## Crystals with the zinc-blende structure: band gap and effective hole mass

Below are 14 crystals with the zinc-blende structure. Their band gap and effective hole mass come from calculations with LDA in FLEUR MaX-R8.1. The relaxation of the structures was done beforehand, with PBEsol.

```
crystal  band gap (eV)  hole mass (mₑ)
MgTe               2.2           0.393
AlAs               1.4           0.223
BN                 4.3           0.526
ZnO                0.6           0.397
GeC                1.6           0.344
AlP                1.5           0.337
PbTe               0.4           0.410
ZnS                2.0           0.342
CuI                1.1           0.349
CuCl               0.5           0.643
AlSb               1.2           0.168
GaP                1.4           0.198
ZnSe               1.1           0.199
BAs                1.1           0.234
```

There is no clear trend between band gap and effective hole mass in this set of crystals. We can follow one element down its group: ZnO 0.6 eV, ZnS 2.0 eV, ZnSe 1.1 eV. The band gap does not follow a single direction. Calculated band gaps with LDA usually come out smaller than measured ones.